The following 19 crystals that contain silicon were calculated with PET-OMat-S. The program was UPET 0.3.1. The table shows their Young's modulus, volume per atom and transverse speed of sound.

```
crystal                Young's modulus (GPa)  volume per atom (Å³)  transverse speed of sound (km/s)
SiCN2 (Pmn2_1)                           396                  9.15                             7.235
HfSi4GeN8 (P1)                           226                 10.91                             4.121
VMn3Fe4Co4Si4 (P-43m)                    260                 11.08                             3.696
Mn2ReSi (Heusler)                        233                 11.92                             2.755
Ni7PtSi8 (Cm)                            166                 12.56                             3.016
Ni3Pd2IrSi3 (Amm2)                       185                 12.65                             2.668
Ti2Co2SiGe (P-6)                         217                 13.37                             3.598
NbWMoSi6 (I4mm)                          351                 14.01                             4.536
NiPtSi (I-4m2)                           112                 14.14                             1.908
Ni2PtIrSi2Ge2 (Pm)                       178                 14.32                             2.573
HfNi2PtSi4 (Pm)                          115                 14.71                             2.224
HfNiPd2Si4 (Pm)                          114                 15.15                             2.335
TiTaSi2 (Pmmm)                           180                 15.30                             2.988
HfNbSiGe (P2_1/m)                        186                 17.03                             2.817
HgPdSi2 (Cmcm)                            27                 17.87                             1.051
Ca3Si5Ge (R3)                             90                 21.79                             3.575
BaSrCd4Si4 (Cm)                           52                 23.98                             1.889
Si2Ge2Sn (R3m)                            99                 24.72                             3.059
Si2Ge3Pb (P3m1)                           73                 25.32                             2.345
```

The volume per atom and the Young's modulus tend to move in opposite directions. Where the volume per atom is larger, the Young's modulus is mostly lower. HfNbSiGe is an exception. Its volume per atom is larger than that of NiPtSi (17.03 Å³ against 14.14 Å³). Yet its Young's modulus, 186 GPa, is higher than that of NiPtSi, 112 GPa. Among these crystals, the Young's modulus of SiCN2 is highest, namely 396 GPa. That of HgPdSi2 is lowest, namely 27 GPa. Compare NbWMoSi6 and NiPtSi. Their volume per atom is nearly the same, 14.01 Å³ and 14.14 Å³. Their Young's modulus, however, differs clearly: 351 GPa and 112 GPa.